Calculated volume per atom, density, formation energy and maximum zone-centre phonon frequency without LO shift for crystals that contain silicon

For 10 crystals that contain silicon, the volume per atom, density, formation energy and maximum zone-centre phonon frequency without LO shift were calculated with HSE06 in the unnamed code, and the results are collected below.

\begin{tabular}{lrrrrr}
\hline
crystal & structure & volume per atom (Å³) & density (g/cm³) & formation energy (eV/atom) & max. phonon at Γ, no LO shift (cm⁻¹) \\
\hline
SrSiO3 & cubic perovskite & 9.717 & 5.60 & -2.8223 & 642.6 \\
SiPbO3 & cubic perovskite & 10.134 & 9.28 & -1.7886 & 570.2 \\
BaSiO3 & cubic perovskite & 10.755 & 6.59 & -2.5616 & 543.4 \\
TiSiC2 & P-4m2 & 11.651 & 3.56 & -0.1297 & 792.9 \\
HfSiC2 & P-4m2 & 13.067 & 7.33 & -0.0149 & 778.4 \\
ZrSiC2 & P-4m2 & 13.208 & 4.50 & 0.0239 & 763.0 \\
SiGeO4 & F-43m & 18.679 & 2.44 & -2.2496 & 1178.3 \\
TiSiO4 & F-43m & 20.302 & 1.91 & -3.0442 & 1110.0 \\
SnSiO4 & F-43m & 22.105 & 2.64 & -2.0714 & 1117.6 \\
SiPbO4 & F-43m & 23.777 & 3.48 & -1.5454 & 1074.0 \\
\hline
\end{tabular}

Among these crystals, BaSiO3 has the lowest maximum zone-centre phonon frequency without LO shift, 543.4 cm⁻¹, and SiGeO4 the highest, 1178.3 cm⁻¹. Crystals with a higher maximum zone-centre phonon frequency without LO shift tend to have a lower density. Not every pair fits, however. Compared with SrSiO3, HfSiC2 has the higher maximum zone-centre phonon frequency without LO shift, 778.4 cm⁻¹ against 642.6 cm⁻¹, and still its density of 7.33 g/cm³ is higher than the 5.60 g/cm³ of SrSiO3.